Using w2dynamics at the PBEsol+DMFT level, we calculated the quasiparticle mass enhancement, maximum lasting d-shell moment and maximum instantaneous d-shell moment of 6 crystals of three elements. The table summarizes the results. The crystal structures were relaxed beforehand with rev-vdW-DF2. DMFT describes the paramagnet at 600 K.

```
crystal,structure,mass enhancement,max. lasting moment of a d shell (μB),max. instantaneous moment of a d shell (μB)
NbSeS,R-3m,1.11,0.2,1.7
CrCu2Se4,P-42m,1.11,0.2,1.9
CrNi2Se4,P-42m,1.45,0.3,2.0
VMo3S8,P-6m2,1.43,0.5,1.8
VSeS,R-3m,1.45,0.5,1.9
HfVSe4,P-3m1,1.89,1.0,2.0
```

Crystals with a larger quasiparticle mass enhancement tend to have a larger maximum lasting d-shell moment as well. The trend does not hold for CrNi2Se4 and VMo3S8. Although the quasiparticle mass enhancement of CrNi2Se4 is larger (1.45 versus 1.43), its maximum lasting d-shell moment, 0.3 μB, is smaller than that of VMo3S8, 0.5 μB. The mean quasiparticle mass enhancement is 1.59 among the 3 crystals that contain vanadium and 1.22 among the others.